### Calculated Debye temperature and formation energy of crystals that contain rhodium

For 11 crystals that contain rhodium, the Debye temperature and formation energy were calculated with PET-MAD-S 1.6 in UPET and are given in the table.

```
crystal,structure,elastic Debye temperature (K),formation energy (eV/atom)
Al5RhW2,P4/mmm,414.74,-0.141
AlGaRh2,Heusler,428.63,-0.951
Al2RhRu,Heusler,516.05,-0.988
Hf2Rh,I4/mcm,183.66,-0.615
Cu2PtRh,P4mm,354.54,-0.032
Al4Rh3Ru,Im-3m,525.94,-1.093
Th3AlGa2Rh3,Amm2,234.91,-0.981
PtRhRu2,P4mm,422.44,0.010
Hf3Rh3SiGe2,P-6,349.36,-0.991
NbV3Rh12,Im-3m,483.84,-0.451
AlRh7,Fm-3m,475.90,-0.280
```

Formation energy ranges from -1.093 eV/atom for Al4Rh3Ru to 0.010 eV/atom for PtRhRu2. Sorting by Debye temperature gives no recognisable order in formation energy.